Calculated with PW91 in FLEUR, the minimum direct gaps of 14 crystals of four elements are summarized in the following table. The crystal structures used here had previously been relaxed with PBE. The mean atomic mass is not a calculated quantity but follows directly from the chemical formula. Calculations of this kind do not show whether all of these crystals can be made, and some of them exist only on paper.

| crystal | mean atomic mass (u) | minimum direct gap (eV) |
|---|---|---|
| Ba2CaWO6 (I4/m) | 59.5 | 2.9 |
| Cs2LiLaCl6 (Fm-3m) | 62.4 | 4.5 |
| BaCu2PBr (I4mm) | 75.1 | 0.7 |
| AlIn3Cd2O8 (R-3m) | 51.7 | 1.1 |
| TaNbAg2O6 (R-3) | 58.6 | 1.6 |
| YSc2AlN4 (R3m) | 32.7 | 1.4 |
| LaLuAl2O6 (P-3m1) | 46.4 | 3.7 |
| Ba2LuNbO6 (Fm-3m) | 63.9 | 3.0 |
| Li2TaNbO6 (R-3) | 38.4 | 3.0 |
| Ba2LaNbO6 (Fm-3m) | 60.2 | 3.1 |
| Li2TaSbO6 (R-3) | 41.3 | 3.4 |
| Sr2HfSnO6 (Fm-3m) | 56.8 | 3.8 |
| La2LuTaO7 (Cmmm) | 67.8 | 3.0 |
| Ba2LaTaO6 (Fm-3m) | 69.1 | 3.5 |

For these crystals, knowing the mean atomic mass gives little indication of the minimum direct gap. Separating the 5 crystals that contain lanthanum from the rest gives mean minimum direct gaps of 3.6 eV and 2.3 eV, respectively.